The elastic constant C11 and elastic constant C33 of 15 crystals that contain aluminium are given in the table below. None of these values is measured: each was calculated with PBEsol in VASP.

| crystal | structure | C11 (GPa) | C33 (GPa) |
|---|---|---|---|
| Al2GaBN4 | P3m1 | 318.4 | 482.9 |
| InAlN2 | R3m | 277.6 | 345.6 |
| Al2NiRu | P4/mmm | 303.9 | 335.6 |
| TiAlC2 | R-3m | 384.9 | 333.1 |
| Al2PtRh | P4/mmm | 216.7 | 331.8 |
| NbAl3 | I4/mmm | 258.4 | 284.8 |
| LuScAlInO6 | R3 | 316.6 | 222.4 |
| AlIn2P2N | P3m1 | 138.9 | 169.0 |
| GaAlAs2 | P4/mmm | 123.9 | 161.8 |
| Al2CO | P-4m2 | 326.3 | 160.2 |
| Al2BSb3 | P3m1 | 103.7 | 139.9 |
| AlGa2Sb2P | I-4m2 | 112.0 | 95.1 |
| Al2Cd | CdI2 type | 109.1 | 88.3 |
| Al2GaSb3 | I-4m2 | 97.9 | 80.3 |
| BaAlPb | P-6m2 | 74.8 | 49.3 |

Crystals whose elastic constant C11 is higher mostly turn out to have a higher elastic constant C33 as well. One exception concerns Al2CO and Al2PtRh. The elastic constant C11 is higher for Al2CO (326.3 GPa) than for Al2PtRh (216.7 GPa), while the elastic constant C33 of Al2CO, at 160.2 GPa, is lower than that of Al2PtRh, at 331.8 GPa. The elastic constant C11 is highest for TiAlC2, at 384.9 GPa, and lowest for BaAlPb, at 74.8 GPa. Although the elastic constant C11 of Al2GaBN4 (318.4 GPa) is very close to that of LuScAlInO6 (316.6 GPa), the elastic constant C33 is quite different: 482.9 GPa against 222.4 GPa. This type of calculation does not establish that every crystal listed can be made. Some of them exist only on paper.